**Computed values of formation energy, band gap and mean nearest-neighbour distance for crystals that contain oxygen**

Listed below are 6 crystals that contain oxygen with their formation energy, band gap and mean nearest-neighbour distance, as computed with PBE in the unnamed code.

| crystal | formation energy (eV/atom) | band gap (eV) | mean nearest-neighbour distance (Å) |
|---|---|---|---|
| Hf3SnO8 (P4/mmm) | -2.855 | 1.6 | 2.2111 |
| ZrHfO4 (Pmn2_1) | -3.406 | 3.7 | 2.1066 |
| TaO2 (I4_1/amd) | -2.552 | 0.0 | 2.0205 |
| Sc2TaNbO8 (Cmmm) | -3.082 | 2.3 | 2.0074 |
| TiAl2BiO6 (R3) | -2.355 | 0.0 | 1.9619 |
| WO3 (ReO3 type) | -2.134 | 0.6 | 1.9131 |

A higher formation energy tends to accompany a smaller band gap, though not in every case. Contrary to this tendency, the band gap of WO3 (0.6 eV) is larger than that of TaO2 (0.0 eV), even though the formation energy of WO3 (-2.134 eV/atom) is higher than that of TaO2 (-2.552 eV/atom).